**Results for crystals of space group P-4m2 that contain oxygen: minimum direct gaps**

The table below lists the minimum direct gaps of 12 crystals of space group P-4m2 that contain oxygen, which I calculated with LAK in VASP. The crystal structures had been relaxed with PBE before these calculations. Unlike the other columns, the mean atomic mass was not calculated but obtained from the formula.

| crystal | mean atomic mass (u) | minimum direct gap (eV) |
|---|---|---|
| Zr2HfSnO8 | 51 | 3.28 |
| Zr2HfTiO8 | 45 | 2.87 |
| NbAlO4 | 31 | 2.70 |
| ZrSnO4 | 46 | 2.75 |
| HfGeO4 | 53 | 1.77 |
| HfSiO4 | 45 | 3.30 |
| ZnCdO2 | 52 | 0.55 |
| HfSnO4 | 60 | 2.81 |
| ZrGeO4 | 38 | 1.71 |
| LuTaO4 | 70 | 3.45 |
| TaBiO4 | 76 | 1.82 |
| LuNbO4 | 55 | 2.59 |

In this table I see no clear relation between the mean atomic mass and the minimum direct gap. The minimum direct gap shows no steady trend as one element is replaced by the next member of its group (HfSiO4 3.30 eV, HfGeO4 1.77 eV, HfSnO4 2.81 eV).